Here we report calculated Fermi velocity and minimum optical phonon frequency for 8 crystals of space group F-43m. All values come from PBEsol calculations run in VASP.

\begin{tabular}{lrr}
\hline
crystal & mean Fermi velocity (×10⁵ m/s) & min. optical phonon at Γ (cm⁻¹) \\
\hline
MgCuPdSn & 11.065 & 93.3 \\
Li2CuSn & 10.054 & 143.0 \\
Li2PtSb & 8.331 & 121.2 \\
Li2PdSb & 8.208 & 131.5 \\
Na2InSn & 6.736 & 82.5 \\
CaLiIn2 & 5.797 & 96.4 \\
BeFeCoSi & 3.664 & 287.7 \\
TiAlCuPt & 2.594 & 95.4 \\
\hline
\end{tabular}

In this table, the Fermi velocity shows no clear dependence on the minimum optical phonon frequency. Looking at the Fermi velocity, the largest value belongs to MgCuPdSn (11.065 ×10⁵ m/s) and the smallest to TiAlCuPt (2.594 ×10⁵ m/s). The 3 crystals that contain tin have a mean Fermi velocity of 9.285 ×10⁵ m/s, compared with 5.719 ×10⁵ m/s for the rest.